Calculated density, formation energy and volume per atom for crystals of space group P4/mmm

This table gives calculated values of the density, formation energy and volume per atom for 13 crystals of space group P4/mmm, obtained with MACE-MPA-0 in MACE 0.3.16. The mean atomic mass follows from the formula of each crystal and therefore does not depend on the calculations.

```
crystal,density (g/cm³),mean atomic mass (u),formation energy (eV/atom),volume per atom (Å³)
HfW,15.99,181.2,0.353,18.82
W5Mo3,15.77,150.9,-0.001,15.89
La2TlCdAg4,8.67,128.3,-0.291,24.56
Pt2SeO,12.99,121.3,0.367,15.51
Rb2NaSbI6,3.79,107.7,-1.097,47.16
YPbPSe,6.43,101.5,-0.962,26.23
TiTaPb2O6,9.25,73.9,-2.361,13.27
TiTaAl2,7.14,70.7,-0.316,16.45
TiWN2,10.99,64.9,-0.898,9.81
FeCo2SnC,9.00,60.9,-0.012,11.23
CoIrSi4,7.08,60.6,-0.485,14.20
Zn2Co6SeC,7.26,57.5,0.419,13.15
ZnGa2GeO6,5.57,37.3,-0.914,11.13
```

With some exceptions, the crystals with higher mean atomic masses are also those with larger volumes per atom. The tendency does not hold for W5Mo3 and YPbPSe. The mean atomic mass of W5Mo3, 150.9 u, is higher than that of YPbPSe, 101.5 u, but its volume per atom, 15.89 Å³, is smaller than the 26.23 Å³ of YPbPSe. A further case is given by HfW, whose mean atomic mass is 181.2 u and thus higher than that of Rb2NaSbI6 (107.7 u). Its volume per atom, however, is smaller: 18.82 Å³ for HfW against 47.16 Å³ for Rb2NaSbI6. No crystal in the table exceeds the volume per atom of Rb2NaSbI6, which is 47.16 Å³, and none falls below that of TiWN2, which is 9.81 Å³.